This table holds the work function and surface energy of 12 films with (11-20) faces, calculated with AM05 in SIESTA 5.4.2.

\begin{tabular}{lrrrr}
\hline
crystal & crystal structure & film & work function (eV) & surface energy (J/m²) \\
\hline
SbAs(11-20) & R3m & 4.0 Å & 4.28 & 0.3 \\
Cd2NF(11-20) & R-3m & 5.2 Å & 4.26 & 1.2 \\
AlCoRh(11-20) & P3m1 & 5.4 Å & 4.23 & 2.4 \\
InCu2Sb(11-20) & P-6m2 & 12.6 Å & 4.23 & 1.0 \\
NiRu2(11-20) & P-3m1 & 6.6 Å & 4.13 & 3.1 \\
Mg2PtSn(11-20) & P6\_3/mmc & 11.5 Å & 3.82 & 1.0 \\
TiRh(11-20) & R-3m & 7.3 Å & 3.36 & 2.2 \\
LiVO2(11-20) & R-3m & 6.9 Å & 3.03 & 1.6 \\
ZrHf(11-20) & WC type & 7.9 Å & 2.54 & 2.1 \\
RbLi4La(11-20) & P6/mmm & 7.8 Å & 1.90 & 0.4 \\
CaMg(11-20) & R-3m & 11.1 Å & 1.75 & 0.7 \\
Na3N(11-20) & P6/mmm & 8.9 Å & 1.49 & 0.3 \\
\hline
\end{tabular}

In this set, knowing the surface energy of a crystal tells me little about its work function. SbAs(11-20) has the largest work function in the table, 4.28 eV, and Na3N(11-20) has the smallest work function, 1.49 eV.